Defect formation energy and maximum shift of a host atom, computed for point defects in crystals that contain oxygen

So what's in the table: 19 point defects in crystals that contain oxygen, with defect formation energy and maximum shift of a host atom for each, worked out using SevenNet-l3i5+D3(BJ) in SevenNet.

```
crystal,crystal structure,defect,defect formation energy (eV),max. shift of a host atom (Å)
SiGeN2O,Cm,"Cu interstitial, cell of 31 atoms",1.754,0.16
GeSnO4,P2/c,"Ge vacancy, cell of 23 atoms",11.773,0.28
La2Ti2SiO9,C2/m,"Si interstitial, cell of 29 atoms",3.127,0.92
Mg2H2O3,P-3m1,"O interstitial, cell of 29 atoms",1.504,1.03
YNbGe2O8,I-4,"Ge vacancy (site 2 of 2), cell of 23 atoms",10.624,0.41
La2LuYO6,P3m1,"Lu-on-La antisite (site 1 of 2), cell of 30 atoms",-0.591,0.34
ZrHf2TiO8,P-42m,"Ti interstitial, cell of 25 atoms",2.006,0.15
ZrSiO4,I4_1/a,"Si-on-Zr antisite, cell of 24 atoms",5.819,0.38
AlGaO3,R3,"O interstitial, cell of 41 atoms",2.206,1.12
ScAlIn2O6,R3,"In-on-Al antisite, cell of 40 atoms",3.983,0.21
Li3TaO4,Pmn2_1,"Ta interstitial, cell of 33 atoms",6.014,1.33
TiO2,P4_2/mnm,"O interstitial, cell of 25 atoms",1.688,0.85
NaLiNb2O6,R3,"Li-on-Nb antisite (site 2 of 2), cell of 40 atoms",10.851,0.17
La2LuY3O9,P3m1,"O vacancy (site 6 of 9), cell of 44 atoms",6.745,0.17
AlInO3,R3c,"In vacancy, cell of 39 atoms",7.809,0.14
KNbO3,Amm2,"K vacancy, cell of 29 atoms",4.688,0.04
BiAsO4,I4_1/a,"Bi vacancy, cell of 23 atoms",8.132,0.24
LaTaO4,P2_1/c,"Ta vacancy, cell of 23 atoms",13.765,1.37
NaNO2,Imm2,"Na vacancy, cell of 31 atoms",3.276,0.36
```

If you try to line up maximum shift of a host atom against defect formation energy here, no pattern really shows up.

These are neutral defects, and any atom added or removed is exchanged with its pure element.